This page collects the formation energy and mean nearest-neighbour distance of 9 crystals of two elements, as calculated with SOGGA in VASP 6.6.1. No calculation is needed for the mean atomic mass, which is fixed by the chemical formula.

| crystal | formation energy (eV/atom) | mean nearest-neighbour distance (Å) | mean atomic mass (u) |
|---|---|---|---|
| ZnTe (rock salt) | -0.1502 | 2.81 | 96.49 |
| V3Ni (Pm-3n) | -0.1690 | 2.37 | 52.88 |
| Ni2Ge (P-62m) | -0.4067 | 2.36 | 63.34 |
| Nb3B2 (P4/mbm) | -0.7380 | 2.22 | 60.07 |
| SeO3 (R-3c) | -0.3329 | 1.82 | 31.74 |
| Nb3Ni (Pm-3n) | -0.0727 | 2.58 | 84.35 |
| Hf3Si2 (P4/mbm) | -0.9276 | 2.60 | 118.33 |
| PtS (rock salt) | -0.0545 | 2.47 | 113.57 |
| Pt3O4 (Pm-3n) | -0.4901 | 1.97 | 92.75 |

The mean nearest-neighbour distance is largest for ZnTe and smallest for SeO3, at 2.81 Å and 1.82 Å respectively. Broadly speaking, crystals whose mean nearest-neighbour distance is larger mostly have a higher mean atomic mass too. This does not hold for V3Ni and Pt3O4. The mean nearest-neighbour distance of V3Ni is larger (2.37 Å against 1.97 Å), but its mean atomic mass of 52.88 u is lower than the 92.75 u of Pt3O4.